For 9 films that contain gallium the table gives minimum direct gap, electron affinity and ionisation energy. The numbers were calculated with LAK, run in VASP 6.6.1. Structure relaxation was done first, with PBEsol, and the values here build on those structures.

```
crystal	crystal structure	film	minimum direct gap (eV)	electron affinity (eV)	ionisation energy (eV)
GaAlN2(11-20)	P3m1	9.4 Å	2.896	3.187	6.084
LiGaO2(100)	Pna2_1	13.5 Å	2.576	3.441	6.007
Al2GaP3(010)	–	12 Å, P at the surface	2.359	4.074	5.984
AlGa2N3(010)	Immm	8.3 Å	2.343	2.970	4.673
GaInAs2(100)	Pmn2_1	4.2 Å	1.963	3.498	5.389
GaInS2(100)	Pmn2_1	7.6 Å	1.950	4.354	6.037
AlGaPN(11-20)	P3m1	5.3 Å	1.745	4.135	5.702
Ga3In2As3P2(010)	Imm2	6.1 Å	0.936	4.802	5.004
GaIn4SbAs4(11-20)	R3m	6.5 Å	0.855	4.410	5.044
```

GaAlN2(11-20) has the largest minimum direct gap in the table, 2.896 eV, while GaIn4SbAs4(11-20) has the smallest, 0.855 eV. Minimum direct gap and electron affinity roughly move against each other: where the minimum direct gap is larger, the electron affinity is mostly smaller.

LiGaO2(100) breaks this: its minimum direct gap is larger than that of AlGa2N3(010), 2.576 eV against 2.343 eV, yet its electron affinity is larger, 3.441 eV against 2.970 eV. The mean minimum direct gap is 1.251 eV for the 3 crystals that contain arsenic and 2.312 eV for all the others. Al2GaP3(010) and AlGa2N3(010) match in minimum direct gap, 2.359 eV to 2.343 eV, yet differ clearly in electron affinity, 4.074 eV to 2.970 eV.